### Crystals of four elements: volume per atom, Young's modulus and Poisson's ratio

For 9 crystals of four elements, I computed the volume per atom, Young's modulus and Poisson's ratio with SevenNet at the SevenNet-l3i5 level, and the results are collected in the following table.

```
crystal               volume per atom (Å³)  Young's modulus (GPa)  Poisson's ratio
Hf2SiGeO8 (C2/m)                     10.76                 301.01            0.275
La3Al2GaO9 (P-3m1)                   11.36                 269.07            0.262
NiCuIrRu (P4mm)                      12.96                 220.31            0.348
LaLuNb2O8 (C2)                       13.22                 115.04            0.342
HfIn2SiO7 (Cm)                       14.00                 106.85            0.341
GaInCd2O5 (P6_3/mmc)                 14.13                  81.96            0.395
ZnCu2GeTe4 (Aem2)                    28.25                  41.45            0.347
Ag2HgSnS4 (Ama2)                     25.62                  36.64            0.376
ZrCrAgTe4 (P2/m)                     28.47                  29.46            0.351
```

As a tendency, the Poisson's ratio and the Young's modulus run in opposite directions: the crystals whose Poisson's ratio is higher mostly have a Young's modulus that is lower. NiCuIrRu does not fit this tendency: its Poisson's ratio is higher than that of HfIn2SiO7 (0.348 against 0.341), yet its Young's modulus is higher (220.31 GPa against 106.85 GPa).

Among these crystals, the Poisson's ratio reaches its maximum of 0.395 for GaInCd2O5 and its minimum of 0.262 for La3Al2GaO9. With a Poisson's ratio of 0.348, NiCuIrRu is close to ZrCrAgTe4 at 0.351. Their Young's moduli, 220.31 GPa and 29.46 GPa, are clearly different.

Calculations of this kind do not show whether all of these crystals can be made, and some of them exist only on paper.